# Table of electron affinity, ionisation energy and maximum atomic spin moment for films that contain vanadium

This table gives electron affinity, ionisation energy and maximum atomic spin moment for 7 films that contain vanadium. Calculations done in the unnamed code at the PBEsol level.

```
crystal,crystal structure,film,electron affinity (eV),ionisation energy (eV),max. spin moment of an atom (μB)
V2CuO6(100),P-1,10.4 Å,6.3,6.698,0.55
Hf2VSi3C6(11-20),–,"10 Å, V at the surface",4.4,4.457,0.53
Li10V3Al5Co2O20(100),–,"10 Å, Co at the surface",3.5,3.613,2.28
MgVO3(110),Cmcm,9.3 Å,3.5,3.897,0.75
VTl2CS(11-20),P-6m2,3.5 Å,3.3,3.605,0.79
CsVBr3(11-20),P6_3/mmc,7.5 Å,2.7,3.011,2.44
Li2VAlO4(100),Pmmn,6.0 Å,2.4,2.596,1.38
```

Most crystals here follow one pattern. The larger the maximum atomic spin moment, the lower the ionisation energy. A few break it. V2CuO6(100) and Hf2VSi3C6(11-20) go against this. Maximum atomic spin moment: 0.55 μB for V2CuO6(100), 0.53 μB for Hf2VSi3C6(11-20). Ionisation energy: 6.698 eV for V2CuO6(100), 4.457 eV for Hf2VSi3C6(11-20). So V2CuO6(100) has the larger maximum atomic spin moment but the higher ionisation energy. The maximum atomic spin moment of CsVBr3(11-20) is the largest here, 2.44 μB. That of Hf2VSi3C6(11-20) is the smallest, 0.53 μB.